### Calculated elastic constant C11, mean nearest-neighbour distance and Young's modulus of crystals that contain ruthenium

The table lists 11 crystals that contain ruthenium. For each, it gives the elastic constant C11, mean nearest-neighbour distance and Young's modulus. The values were calculated with PET-OMat-S in UPET 0.3.1.

\begin{tabular}{lrrrr}
\hline
crystal & structure & C11 (GPa) & mean nearest-neighbour distance (Å) & Young's modulus (GPa) \\
\hline
NbRu6Mo & P4/mmm & 375.57 & 2.7144 & 328.5 \\
Sc3Al3Ga2Ru & P-62m & 159.81 & 2.6765 & 140.9 \\
HfTiRu3 & P4mm & 252.87 & 2.6549 & 172.3 \\
Nb4Co4NiRu & P4/mmm & 225.34 & 2.6133 & 141.3 \\
IrRu3Ge4 & R3 & 250.44 & 2.4636 & 144.8 \\
NiRu3Si4 & R3 & 342.90 & 2.4014 & 221.7 \\
Ru4SbP & P4mm & 281.28 & 2.3776 & 159.7 \\
CoNiRu2Si8 & P4mm & 185.97 & 2.3765 & 121.0 \\
Co3RuSi8 & Pm-3m & 233.09 & 2.3513 & 174.2 \\
Ru3GaC & Pm-3m & 487.41 & 2.1759 & 333.9 \\
CoRuO3 & R3c & 261.35 & 1.9928 & 151.5 \\
\hline
\end{tabular}

Of all the crystals, Ru3GaC reached the highest Young's modulus: 333.9 GPa. CoNiRu2Si8 had the lowest Young's modulus: 121.0 GPa. A higher Young's modulus generally went with a higher elastic constant C11. This was a tendency, not a strict rule. The tendency failed for Co3RuSi8 and CoRuO3. Co3RuSi8 had a higher Young's modulus (174.2 GPa against 151.5 GPa). But its elastic constant C11 of 233.09 GPa was lower than the 261.35 GPa of CoRuO3.